The following table contains calculated mean nearest-neighbour distances for 9 crystals that contain hafnium. The calculations used PET-OMat-S as implemented in UPET. The column of mean atomic mass depends only on the formula of each crystal, not on the calculations.

```
crystal,structure,mean atomic mass (u),mean nearest-neighbour distance (Å)
Hf4CoIr7,C2/m,177,2.671
HfNiIr2Si4,Pm,92,2.386
BaHfN2,R3m,86,2.146
HfTiSi2,P4/mmm,71,2.619
ZrHfO4,I4_1/a,56,2.063
HfTi5W2C8,C2/m,55,2.173
HfTi5Si4,P4/m,53,2.535
SrHfAl2O6,Imm2,42,1.969
HfTi2MoO8,Pmmm,42,2.009
```

In general, the mean atomic mass is higher where the mean nearest-neighbour distance is larger. Although HfTi5Si4 has a larger mean nearest-neighbour distance than BaHfN2 (2.535 Å and 2.146 Å), its mean atomic mass of 53 u is lower than the 86 u of BaHfN2. In addition, HfTiSi2 has a larger mean nearest-neighbour distance than HfNiIr2Si4 (2.619 Å and 2.386 Å, respectively) but a lower mean atomic mass (71 u and 92 u, respectively), which constitutes a further exception. The largest and smallest values of the mean nearest-neighbour distance are those of Hf4CoIr7 (2.671 Å) and SrHfAl2O6 (1.969 Å).